We ran optB88-vdW calculations in CP2K 2026.2 on 7 arsenic-doped crystals that contain tellurium and collected their change in volume per atom and maximum gap near the Fermi level in the table below.

```
crystal   crystal structure                                                                 defect  change in volume (%)  max. gap near the Fermi level (eV)
WMoTeSe3                 Cm                                             As-doped, cell of 24 atoms                  −0.6                               0.615
W2TeSe2S               P3m1                                             As-doped, cell of 24 atoms                  −0.6                               0.304
Sb2TeSe2                R3m                                             As-doped, cell of 35 atoms                  −0.7                               0.328
SnPbTeS                 R3m                                             As-doped, cell of 28 atoms                  −1.3                               0.516
WTeS                  P-3m1  As-doped, −2.25% biaxial strain in the (0001) plane, cell of 24 atoms                  −1.5                               0.265
Bi2Te3                 R-3m                                             As-doped, cell of 35 atoms                  −1.7                               0.361
WTe2               P6_3/mmc                                             As-doped, cell of 24 atoms                  −1.8                               0.451
```

Of all the entries, As-doped WMoTeSe3 has the largest maximum gap near the Fermi level, at 0.615 eV, and As-doped WTeS has the smallest, at 0.265 eV. Knowing the maximum gap near the Fermi level of a crystal here does not tell you much about its change in volume per atom.